**Maximum gap near the Fermi level and maximum atomic spin moment across a set of point defects in crystals that contain gallium**

The table gives calculated values of the maximum gap near the Fermi level and maximum atomic spin moment for 9 point defects in crystals that contain gallium. The calculations were done in the unnamed code with HSE06.

| crystal | crystal structure | defect | max. gap near the Fermi level (eV) | max. spin moment of an atom (μB) |
|---|---|---|---|---|
| Ga2O3 | C2/m | Fe-doped, cell of 40 atoms | 4.10 | 4.2 |
| NbGaO4 | C2/m | 16.7% Zn | 3.37 | 0.8 |
| Ga4GeO8 | C2/m | P-doped, cell of 39 atoms | 2.02 | 0.4 |
| MnGa2Se4 | I-4 | Cr-doped, cell of 35 atoms | 1.92 | 4.6 |
| GaN | wurtzite | Pt-doped, cell of 36 atoms | 1.73 | 1.2 |
| LaGaS2O | Pbcm | As-doped, cell of 40 atoms | 1.54 | 0.3 |
| Ga2S3 | Cc | As-doped, cell of 40 atoms | 1.42 | 0.4 |
| Ga2Se3 | I4_1md | Se-on-Ga antisite, cell of 40 atoms | 1.29 | 0.4 |
| LaGaSe2O | Pca2_1 | Ge-doped, cell of 40 atoms | 1.01 | 0.2 |

The maximum atomic spin moment ranges from 0.2 μB for Ge-doped LaGaSe2O up to 4.6 μB for Cr-doped MnGa2Se4. There is a general tendency for the maximum atomic spin moment and the maximum gap near the Fermi level to rise together, so a larger maximum atomic spin moment usually comes with a larger maximum gap near the Fermi level. An exception is Cr-doped MnGa2Se4: its maximum atomic spin moment is larger than that of NbGaO4 with 16.7% Zn (4.6 μB against 0.8 μB), yet its maximum gap near the Fermi level is smaller (1.92 eV against 3.37 eV). A further exception is Pt-doped GaN. Its maximum atomic spin moment is larger than that of P-doped Ga4GeO8 (1.2 μB compared with 0.4 μB), yet its maximum gap near the Fermi level (1.73 eV) is smaller than that of P-doped Ga4GeO8 (2.02 eV).